We have now calculated the bulk modulus and Young's modulus for 8 crystals of space group P6_3/mmc that contain bismuth, using PBEsol in VASP, and the results are collected in the table.

| crystal | bulk modulus (GPa) | Young's modulus (GPa) |
|---|---|---|
| NaBeBi | 32 | 54 |
| GaBiO3 | 156 | 125 |
| K3Bi | 12 | 15 |
| BaLiBi | 30 | 55 |
| BaAuBi | 45 | 62 |
| Na3Bi | 18 | 27 |
| SrAl2Bi2 | 41 | 58 |
| BaAgBi | 40 | 62 |

On the whole, the bulk modulus follows the Young's modulus upward, although some crystals may not fit the trend. The trend does not hold for BaLiBi compared with NaBeBi. With 55 GPa against 54 GPa, BaLiBi has the higher Young's modulus, but its bulk modulus of 30 GPa is lower than that of NaBeBi, which is 32 GPa. None of the other crystals reaches the bulk modulus of GaBiO3, which is 156 GPa, and none goes below that of K3Bi, which is 12 GPa.